**Density and mean nearest-neighbour distance of crystals of two elements**

We calculate the density and mean nearest-neighbour distance of 6 crystals of two elements. We use optB88-vdW and run the calculations in Quantum ESPRESSO. The table below shows the results. The mean atomic mass is not a calculated result. It follows from the formula alone.

```
crystal          mean atomic mass (u)  density (g/cm³)  mean nearest-neighbour distance (Å)
Li3Bi (Fm-3m)                      57              5.1                                2.904
WSi2 (P6_222)                      80              9.6                                2.589
ScN (rock salt)                    29              4.3                                2.251
Na3Bi (Fm-3m)                      69              4.2                                3.295
K3Bi (Fm-3m)                       82              3.5                                3.700
SnP3 (R-3m)                        53              4.0                                2.367
```

At the top of the mean nearest-neighbour distance scale stands K3Bi, with 3.700 Å. At the bottom stands ScN, with 2.251 Å. As a rule, a larger mean nearest-neighbour distance comes with a higher mean atomic mass. The rule is a tendency, not a law. WSi2 has a mean nearest-neighbour distance of 2.589 Å and a mean atomic mass of 80 u. Li3Bi has a larger mean nearest-neighbour distance, 2.904 Å. Its mean atomic mass, 57 u, is nonetheless lower. This pair goes against the trend. Follow one element down its group: Li3Bi 2.904 Å, Na3Bi 3.295 Å, K3Bi 3.700 Å. The mean nearest-neighbour distance rises at each step.